Table of refractive index and band gap for crystals that contain oxygen

For 12 crystals that contain oxygen, the refractive index and band gap given here were calculated with PBEsol+D3(BJ), using VASP 6.6.1. Before these calculations, the structures were relaxed with r2SCAN. Unlike the other columns, the mean atomic mass comes from the formula alone and not from the calculations.

```
crystal                    mean atomic mass (u)  long-wavelength refractive index  band gap (eV)
SrBi2O6 (P-31m)                           66.84                             2.075          1.319
Sr2SiGeO6 (Fm-3m)                         37.19                             2.073          1.315
KBrO3 (R3m)                               33.40                             1.710          3.747
SrSiO3 (cubic perovskite)                 32.74                             1.994          2.873
AlCuO2 (P6_3/mmc)                         30.63                             2.383          1.956
MgZnO2 (Pmc2_1)                           30.42                             1.928          2.031
Al3InO6 (R-3)                             29.18                             1.866          3.774
K2BrClO6 (R3m)                            28.95                             1.630          4.392
Al3GaO6 (R-3)                             24.67                             1.832          4.862
Ca2SiO4 (I4/mmm)                          24.61                             1.948          4.243
Al2O3 (R-3c)                              20.39                             1.804          6.145
MgAl2O4 (spinel)                          20.32                             1.754          5.287
```

The refractive index ranges from 1.630 for K2BrClO6 to 2.383 for AlCuO2. As a rule, though with some exceptions, the crystals with the larger band gaps have the lower refractive indices. Al3GaO6 goes against this trend. Its band gap is larger than that of KBrO3, 4.862 eV against 3.747 eV. Yet its refractive index is higher, 1.832 against 1.710. The 3 crystals that contain strontium have a mean refractive index of 2.047, and the others one of 1.873. Band gaps calculated with PBEsol+D3(BJ) are usually smaller than measured ones.